Below are 10 crystals of two elements with their minimum direct gaps. The values were calculated with EV93, using VASP. The crystal structures had been relaxed with r2SCAN before these calculations. The mean atomic masses are taken from the formulas and were not calculated.

| crystal | minimum direct gap (eV) | mean atomic mass (u) |
|---|---|---|
| BaS (rock salt) | 2.90 | 84.7 |
| GeSe2 (I-42d) | 2.30 | 76.9 |
| CdS (zinc blende) | 1.81 | 72.2 |
| BaO2 (Pa-3) | 2.96 | 56.4 |
| MgSe (rock salt) | 3.11 | 51.6 |
| SiGe (P-6m2) | 0.84 | 50.4 |
| SiGe (zinc blende) | 2.12 | 50.4 |
| CdO2 (Pa-3) | 1.95 | 48.1 |
| ZnO2 (Pa-3) | 2.73 | 32.5 |
| Al2O3 (R-3c) | 6.63 | 20.4 |

Across these crystals, the mean atomic mass says little about the minimum direct gap. The minimum direct gap ranges from 0.84 eV for SiGe (P-6m2) to 6.63 eV for Al2O3. The 3 crystals that contain germanium have a mean minimum direct gap of 1.75 eV. For the others the mean is 3.16 eV.